### Table of density, formation energy and volume per atom for crystals that contain gallium

We calculated the density, formation energy and volume per atom of 8 crystals that contain gallium with PET-MAD-S 1.6, using UPET, and collected the results in the table below.

```
crystal,density (g/cm³),formation energy (eV/atom),volume per atom (Å³)
GaBiN2 (P-4m2),8.146,0.36,15.63
Ga5Pb3 (C222),8.381,0.13,24.03
AlGaInSb3 (P3m1),5.133,-0.22,31.10
Ga2In2SbAsP2 (P3m1),5.077,-0.29,25.66
AlGaInAs3 (P3m1),4.888,-0.44,24.70
AlGaInP3 (P3m1),3.807,-0.51,22.13
AlGa4SbN6 (P3m1),5.787,-0.52,12.24
Sc2GaN3 (P-6m2),4.433,-1.49,12.59
```

For the formation energy, the range runs from −1.49 eV/atom for Sc2GaN3 up to 0.36 eV/atom for GaBiN2. As a rule of thumb for this table, the higher the density, the higher the formation energy, although the trend is not strict. For AlGa4SbN6 against Ga2In2SbAsP2 it works the other way: the higher density belongs to AlGa4SbN6 (5.787 g/cm³ against 5.077 g/cm³), but the formation energy of AlGa4SbN6 is lower (−0.52 eV/atom against −0.29 eV/atom).